For 6 crystals that contain arsenic, the table gives the bulk modulus, maximum zone-centre phonon frequency without LO shift and density as obtained from PBE calculations carried out with GPAW 26.7.0.

| crystal | structure | bulk modulus (GPa) | max. phonon at Γ, no LO shift (cm⁻¹) | density (g/cm³) |
|---|---|---|---|---|
| Al2BiAs | P3m1 | 49.57 | 338.91 | 4.99 |
| In3SbAsP | P3m1 | 45.15 | 282.29 | 5.20 |
| Ga2SbAs | P3m1 | 52.13 | 242.48 | 5.18 |
| GaInAs2 | P3m1 | 54.25 | 237.91 | 5.19 |
| ZnSnAs2 | I-42d | 53.94 | 225.65 | 5.29 |
| Y2Pt2SbAs | R3m | 99.61 | 196.77 | 9.16 |

Of the crystals listed, Y2Pt2SbAs has the highest density, 9.16 g/cm³, and Al2BiAs the lowest, 4.99 g/cm³. On the whole, the maximum zone-centre phonon frequency without LO shift is lower where the density is higher. An exception is found in In3SbAsP and Ga2SbAs, where the crystal with the higher density, In3SbAsP (5.20 g/cm³ against 5.18 g/cm³), has the higher maximum zone-centre phonon frequency without LO shift, 282.29 cm⁻¹ against 242.48 cm⁻¹. Averaged over the 3 crystals that contain antimony, the density is 6.51 g/cm³. For the remaining crystals the mean is 5.16 g/cm³.